**Bulk modulus, formation energy and volume per atom of crystals of space group Pmm2**

The table gives calculated bulk modulus, formation energy and volume per atom for 7 crystals of space group Pmm2. The calculations were done in VASP at the PBEsol level.

| crystal | bulk modulus (GPa) | formation energy (eV/atom) | volume per atom (Å³) |
|---|---|---|---|
| NiAg5Sn2 | 110.0 | -0.010 | 17.2 |
| In4SbAs2P | 53.9 | -0.149 | 29.0 |
| Hg4Te3Se | 43.9 | -0.152 | 33.1 |
| Ga3InSbAs2P | 63.7 | -0.232 | 24.7 |
| Ga4As3P | 73.4 | -0.330 | 22.0 |
| MgZnTeSe | 48.3 | -0.740 | 27.3 |
| BaZr2PbO6 | 144.6 | -2.978 | 14.6 |

In general, the bulk modulus goes down as the volume per atom goes up, although not in every case. One case that goes against this is In4SbAs2P compared with MgZnTeSe. With a volume per atom of 29.0 Å³ against 27.3 Å³, In4SbAs2P has the larger volume per atom, but its bulk modulus of 53.9 GPa is higher than the 48.3 GPa of MgZnTeSe. Looking at the volume per atom, the two ends are Hg4Te3Se (33.1 Å³) and BaZr2PbO6 (14.6 Å³).

Keep in mind that these calculations cannot show whether every one of these crystals can be made. Some are only known on paper.